### Calculated volume per atom, density and formation energy of crystals of space group P-62m

The table below gives the volume per atom, density and formation energy of 6 crystals of space group P-62m. All values come from PBEsol calculations carried out in VASP 6.6.1.

| crystal | volume per atom (Å³) | density (g/cm³) | formation energy (eV/atom) |
|---|---|---|---|
| Ba3Sr2CaO6 | 17.67 | 5.7 | −2.688 |
| ScAgSi | 17.15 | 5.8 | −0.624 |
| ScAuSi | 16.97 | 8.8 | −0.837 |
| ZrWSi | 16.46 | 10.2 | −0.587 |
| ScCuSi | 15.12 | 5.0 | −0.719 |
| Ga2Ni6P | 11.31 | 8.5 | −0.459 |

Among these crystals, Ga2Ni6P has the highest formation energy, −0.459 eV/atom, and Ba3Sr2CaO6 the lowest, −2.688 eV/atom. As a rule, though not without exception, the crystals with the higher formation energy show the smaller volume per atom. One exception concerns ScAgSi and ScAuSi: ScAgSi has the higher formation energy, −0.624 eV/atom compared with −0.837 eV/atom, but its volume per atom, 17.15 Å³, is larger than the 16.97 Å³ of ScAuSi. Replacing one element by the next heavier member of its group does not shift the formation energy consistently: ScCuSi −0.719 eV/atom, ScAgSi −0.624 eV/atom, ScAuSi −0.837 eV/atom.